# The density of states near the Fermi level and work function of films with (010) faces

The table lists 12 films with (010) faces. For each one it gives the density of states near the Fermi level and work function. All values were calculated with r2SCAN in VASP 6.6.1. The crystal structures were relaxed beforehand with a different method, LDA.

```
crystal	crystal structure	film	DOS within 0.2 eV of the Fermi level (states/eV per atom)	work function (eV)
TiO(010)	C2/m	4.1 Å	0.39	2.62
NiMo2B2(010)	Immm	9.0 Å	0.43	5.15
TiTaAl4(010)	Amm2	7.7 Å	0.44	4.39
AuSe(010)	C2/m	5.6 Å	0.47	4.92
HfTiN2(010)	C2/m	7.7 Å	0.50	3.34
MnCoSi(010)	Pnma	7.1 Å	0.50	4.69
W3Mo(010)	Cmmm	8.9 Å	0.61	4.80
CoNiSi2(010)	Pmn2_1	5.1 Å	0.85	5.01
TiMo(010)	Cmmm	4.6 Å	0.97	4.72
Ti3AlCu2(010)	Pmmn	4.2 Å	0.98	3.83
TiTaW2(010)	Cmm2	6.8 Å	1.17	4.86
CdNiPt2(010)	C2/m	5.5 Å	1.53	4.66
```

There is no obvious pattern between the work function and the density of states near the Fermi level in these data. Compare TiMo(010) and CdNiPt2(010). Their work function barely differs: 4.72 eV against 4.66 eV. Their density of states near the Fermi level does: 0.97 states/eV per atom against 1.53 states/eV per atom.